On the change in volume per atom and distance to the site's neighbours of point defects in crystals that contain hafnium

For 9 point defects in crystals that contain hafnium, the change in volume per atom and distance to the site's neighbours were calculated with PET-OMat-S in UPET, and the results are collected in the following table.

```
crystal     crystal structure                      defect  change in volume (%)  mean distance to neighbours (Å)
Hf4CN                    Cmmm                     12.5% V                -3.819                            2.112
ZrHf3O8                 P-4m2                    16.7% Ta                -1.272                            1.964
HfSiO4               I4_1/amd  Re-doped, cell of 48 atoms                -0.433                            2.194
Zr2HfTi3N6               P3m1                     4.17% O                 0.104                            2.296
Zr3HfTi2N6               Amm2                     16.7% O                 0.130                            2.297
HfTi3Si4                   Pm  Sc-doped, cell of 32 atoms                 0.186                            2.704
Hf3GeO8                 P-43m                    8.33% Zr                 0.199                            2.235
Hf3Ti2N5                 R-3m                    16.7% Zr                 0.389                            2.285
HfNiSi2                Pmn2_1                    12.5% Pd                 1.356                            2.553
```

The distance to the site's neighbours tends to be larger where the change in volume per atom is larger. An exception is provided by Hf3GeO8 with 8.33% Zr and Zr2HfTi3N6 with 4.17% O. The change in volume per atom is larger for Hf3GeO8 with 8.33% Zr, at 0.199 % compared with 0.104 %, yet the distance to the site's neighbours of Hf3GeO8 with 8.33% Zr is smaller, at 2.235 Å compared with 2.296 Å. The values of the change in volume per atom extend from -3.819 %, obtained for Hf4CN with 12.5% V, up to 1.356 %, obtained for HfNiSi2 with 12.5% Pd.